**The ionisation energy, minimum direct gap and electron affinity of films with (110) faces as calculated**

Listed here are the ionisation energy, minimum direct gap and electron affinity of 14 films with (110) faces, each value calculated with revTPSS in VASP. I had relaxed the crystal structures with PBEsol before these calculations.

```
crystal        crystal structure                     film  ionisation energy (eV)  minimum direct gap (eV)  electron affinity (eV)
GaAs(110)            zinc blende                    6.0 Å                    5.01                      0.9                    4.83
InN(110)             zinc blende                   10.6 Å                    5.19                      0.5                    4.74
Zn5Se3O2(110)                  –   10 Å, O at the surface                    5.22                      0.6                    4.62
In2TeS(110)               Pmn2_1                    7.8 Å                    5.45                      0.9                    4.58
InAgS2(110)                I-42d                    8.2 Å                    5.82                      1.4                    4.46
CuBS2(110)                 I-42d                    7.0 Å                    5.36                      1.6                    3.86
ZnSe(110)                      –  10 Å, Se at the surface                    5.70                      2.1                    3.65
Si(110)                  diamond          7.7 Å, H-capped                    4.84                      1.2                    3.64
SiGe(110)            zinc blende          5.9 Å, H-capped                    4.78                      1.5                    3.26
BaSrTe2(110)                   –  10 Å, Sr at the surface                    4.35                      2.0                    2.66
BaTe(110)                      –  10 Å, Ba at the surface                    4.03                      1.8                    2.44
LaSO(110)                   Cmce                    8.0 Å                    3.62                      2.3                    1.45
NaSi2N3(110)              Cmc2_1                    4.8 Å                    4.20                      3.3                    1.26
CsKSe(110)          half-Heusler                    5.7 Å                    3.12                      2.0                    1.12
```

Crystals with a larger minimum direct gap mostly have a smaller electron affinity. I note ZnSe(110) and BaTe(110) as one departure from the rule. The minimum direct gap of ZnSe(110) (2.1 eV) is larger than that of BaTe(110) (1.8 eV), and still its electron affinity, 3.65 eV, is larger than 2.44 eV. The minimum direct gap ranges from 0.5 eV for InN(110) to 3.3 eV for NaSi2N3(110).